**Table of crystals of space group I-42m with electronic permittivity, minimum optical phonon frequency and birefringence**

We calculated the electronic permittivity, minimum optical phonon frequency and birefringence of 19 crystals of space group I-42m. The method was PBEsol. The calculations ran in the unnamed plane-wave code.

| crystal | electronic relative permittivity | min. optical phonon at Γ (cm⁻¹) | birefringence, extraordinary less ordinary index |
|---|---|---|---|
| SrLi2SnS4 | 5.4 | 96.2 | −0.0418 |
| BaZr2PbO6 | 5.8 | −75.6 | 0.0328 |
| Rb3NbO8 | 2.8 | 32.8 | −0.0098 |
| Al4CN2O | 5.1 | 298.7 | −0.0150 |
| Mg2GaAgS4 | 5.4 | 60.4 | −0.0782 |
| BaZr2SnO6 | 6.2 | −114.5 | 0.0288 |
| BaCaZr2O6 | 4.8 | −117.5 | 0.0340 |
| ZrHf3O8 | 5.3 | 66.7 | −0.1159 |
| BaNa2SiS4 | 4.4 | 75.6 | 0.0673 |
| TiSn3O8 | 5.8 | −103.4 | −0.1049 |
| Mg2InAgS4 | 5.6 | 57.7 | −0.0525 |
| Ga4CN2O | 6.4 | 164.2 | −0.0044 |
| Na3VO4 | 2.7 | 133.0 | −0.0027 |
| Mg2AlAgS4 | 5.0 | 60.2 | −0.0697 |
| NaMg2AlTe4 | 5.7 | 39.0 | 0.0222 |
| K3NbO8 | 2.8 | 27.1 | −0.0045 |
| Zr3TiO8 | 5.8 | 98.2 | −0.1450 |
| BaSrZr2O6 | 4.8 | −56.5 | 0.0277 |
| Zr2HfTiO8 | 5.7 | 100.9 | −0.1490 |

In this table the electronic permittivity and the birefringence show no clear relation. The highest electronic permittivity in the table belongs to Ga4CN2O, at 6.4. The lowest belongs to Na3VO4, at 2.7. Check the phonon table for negative frequencies. Each one stands for an imaginary frequency. Their presence means that this form of the structure is not stable.